We calculated the minimum direct gaps of 10 crystals that contain silicon with HSEsol, using the unnamed plane-wave code. The results are collected in the table. We took the crystal structures from an earlier relaxation with r2SCAN. Unlike the other columns, the mean atomic mass is taken from the formula, not from the calculations.

```
crystal,structure,minimum direct gap (eV),mean atomic mass (u)
Si2Ge,C2/m,1.1,43
VCoSi,half-Heusler,2.0,46
HfSi2O6,C222,6.9,37
Si3Ge2,R-3m,1.7,46
SiGe,Cm,1.5,50
NiRuSi2,Pmn2_1,0.4,54
Si2SnO6,C222,5.2,30
Si3N4,Fd-3m,4.7,20
K2SiF6,Fm-3m,9.9,24
Y2HfSiO7,Cm,6.3,45
```

- There is a tendency for the mean atomic mass to be lower when the minimum direct gap is larger.
- The tendency does not hold for HfSi2O6 and Si3N4. With 6.9 eV against 4.7 eV, HfSi2O6 has the larger minimum direct gap, but with 37 u against 20 u, its mean atomic mass is higher.
- We also find the tendency broken for VCoSi relative to Si2Ge. Even though the minimum direct gap of VCoSi is larger (2.0 eV, against 1.1 eV for Si2Ge), the computed mean atomic mass of VCoSi, 46 u, is higher than the 43 u obtained for Si2Ge.
- Of the crystals in the table, K2SiF6 has the largest minimum direct gap (9.9 eV) and NiRuSi2 the smallest (0.4 eV).
- Averaged over the 3 crystals that contain germanium, the minimum direct gap is 1.4 eV. The remaining crystals give a mean of 5.1 eV.